We use ABINIT 10.8.3 to calculate, with AM05, the effective hole mass, effective electron mass and band gap of 7 crystals of two elements. The table collects the results. The structures come from an earlier relaxation with PBEsol. The formula fixes the mean atomic mass, so no calculation enters it.

| crystal | structure | mean atomic mass (u) | hole mass (mₑ) | electron mass (mₑ) | band gap (eV) |
|---|---|---|---|---|---|
| TiO2 | I4_1/amd | 27 | 1.43 | 0.6 | 2.093 |
| GaN | wurtzite | 42 | 0.42 | 0.2 | 1.970 |
| BeSe | zinc blende | 44 | 0.36 | 0.3 | 2.543 |
| CaSe | rock salt | 60 | 0.38 | 0.4 | 1.907 |
| MgTe | rock salt | 76 | 0.44 | 0.2 | 0.423 |
| ZnTe | P6_222 | 96 | 0.11 | 0.1 | 0.503 |
| HgTe | P3_221 | 164 | 0.64 | 0.5 | 0.336 |

We find the largest effective hole mass for TiO2, at 1.43 mₑ, and the smallest effective hole mass for ZnTe, at 0.11 mₑ. The effective hole mass and the effective electron mass mostly go up together in this table. The tendency fails for MgTe against CaSe: the effective hole mass of MgTe is larger (0.44 mₑ versus 0.38 mₑ), and still its effective electron mass is smaller (0.2 mₑ versus 0.4 mₑ).